### Crystals of space group I-4: energy of the first bright exciton and refractive index at 589 nm with excitons

The rows hold 6 crystals of space group I-4. Their energy of the first bright exciton and refractive index at 589 nm with excitons are calculated values, obtained with HSE06+BSE in VASP 6.6.1. Before these calculations, each structure was relaxed with r2SCAN. Unlike the other values, mean atomic mass is taken directly from the formula.

```
crystal    mean atomic mass (u)  first bright exciton (eV)  refractive index at 589 nm, with excitons
Zr2SiGeO8                    34                       5.33                                        2.2
Zr2GeSnO8                    42                       4.92                                        2.2
YScNb2O8                     37                       4.70                                        2.3
Zr2TiGeO8                    36                       4.46                                        2.3
YScV2O8                      30                       3.47                                        2.3
Na2BeSnS4                    38                       3.08                                        2.4
```

The energy of the first bright exciton of Zr2SiGeO8 is the highest here, at 5.33 eV. That of Na2BeSnS4 is the lowest, at 3.08 eV. Sort the rows by energy of the first bright exciton, and the refractive index at 589 nm with excitons mostly falls. Of the crystals, 3 contain germanium. Their mean energy of the first bright exciton is 4.90 eV, against 3.75 eV for the others.